## Computed density, elastic constant C33 and elastic constant C44 for crystals of space group P-62m

Using the unnamed code and PBE, we obtained the density, elastic constant C33 and elastic constant C44 of 10 crystals of space group P-62m, listed in the table that follows.

\begin{tabular}{lrrr}
\hline
crystal & density (g/cm³) & C33 (GPa) & C44 (GPa) \\
\hline
LiMgP & 2.17 & 149 & 33.5 \\
CaLiAs & 3.20 & 107 & 42.2 \\
MgCuP & 4.41 & 181 & 34.2 \\
Mg3ZnIn2 & 4.53 & 68 & 7.2 \\
LaMgGa & 5.01 & 88 & 46.8 \\
AlNi6Sn2 & 8.37 & 156 & 45.3 \\
Ni6Sn2P & 8.48 & 163 & 48.2 \\
ZrTa2N3 & 11.50 & 622 & 153.9 \\
PdPtSi & 12.40 & 216 & 89.4 \\
Ta2WN3 & 14.32 & 602 & 149.2 \\
\hline
\end{tabular}

On the whole, the density rises with the elastic constant C44. One exception is given by CaLiAs and Mg3ZnIn2: the elastic constant C44 is higher for CaLiAs (42.2 GPa) than for Mg3ZnIn2 (7.2 GPa), while the density is lower for CaLiAs (3.20 g/cm³) than for Mg3ZnIn2 (4.53 g/cm³). Ta2WN3 has the highest density in the table, at 14.32 g/cm³, and LiMgP has the lowest density, at 2.17 g/cm³. Of the crystals listed, 4 contain magnesium. Their density averages 4.03 g/cm³, against 9.71 g/cm³ for the remaining ones.